# Results for crystals of three elements: band gap and mean nearest-neighbour distance

For 12 crystals of three elements, the band gap and mean nearest-neighbour distance were computed at the revPBE+D3(BJ) level in CP2K and are listed here. We did not compute the mean atomic mass. It was obtained from the chemical formula.

```
crystal  structure  mean atomic mass (u)  band gap (eV)  mean nearest-neighbour distance (Å)
MgGeO3         R-3                    29           3.70                                1.908
Al3As2P       Imm2                    44           1.55                                2.375
Al2SbP         R3m                    52           0.52                                2.423
Ga2AsP          Cm                    61           1.07                                2.379
GaInP2       P-4m2                    62           1.05                                2.412
InPbO2      P4/mmm                    89           0.00                                2.546
AuBiCl4       Cmmm                    91           0.88                                2.693
BaPbO2        Pma2                    94           1.70                                2.374
InPbS2      P4/mmm                    97           0.00                                2.881
Sr3PbO       Pm-3m                    97           0.00                                2.786
AuBiS2        P3m1                   118           0.00                                2.587
InPbSe2     P4/mmm                   120           0.00                                2.984
```

There was a general trend in the table for the mean nearest-neighbour distance to be smaller when the band gap was larger. An exception to this was found in AuBiCl4 compared with InPbO2: 0.88 eV against 0.00 eV for the band gap, which is larger for AuBiCl4, but 2.693 Å against 2.546 Å for the mean nearest-neighbour distance, which is larger for AuBiCl4. Replacing one element by heavier members of its group gave the series InPbO2 2.546 Å, InPbS2 2.881 Å, InPbSe2 2.984 Å. The mean nearest-neighbour distance increased at each step. The largest mean nearest-neighbour distance in the table was found for InPbSe2, at 2.984 Å. The smallest mean nearest-neighbour distance was that of MgGeO3, at 1.908 Å.